**A table of electron affinity and band gap for films that contain sulfur**

We worked through 6 films that contain sulfur in SIESTA, computing the electron affinity and band gap of each with vdW-DF-cx, and the results went into the table below. Before any of this, the crystal structures had been relaxed with r2SCAN.

| crystal | crystal structure | film | electron affinity (eV) | band gap (eV) |
|---|---|---|---|---|
| MgZnSeS(11-20) | R3m | 4.0 Å | 3.0 | 3.37 |
| ZnCd2SeS2(100) | I-4m2 | 4.1 Å | 3.5 | 2.25 |
| NaLuSeS(100) | I4_1md | 11.2 Å | 2.9 | 2.18 |
| BaLi2GeS4(100) | I-42m | 16.7 Å | 3.8 | 2.18 |
| CuAgS(010) | Cmcm | 13.4 Å | 4.6 | 0.45 |
| ReMoTe2S2(110) | Imm2 | 10.0 Å | 4.4 | 0.22 |

Of all the crystals, MgZnSeS(11-20) had the largest band gap, 3.37 eV, and ReMoTe2S2(110) had the smallest band gap, 0.22 eV. We saw electron affinity run against band gap in the main, so that a larger band gap usually went with a smaller electron affinity. Take ZnCd2SeS2(100) and NaLuSeS(100). ZnCd2SeS2(100) had a larger band gap (2.25 eV vs. 2.18 eV) but a larger electron affinity (3.5 eV vs. 2.9 eV), which went against the trend. Among the 3 crystals that contain selenium, the average band gap was 2.60 eV, against 0.95 eV among all the others.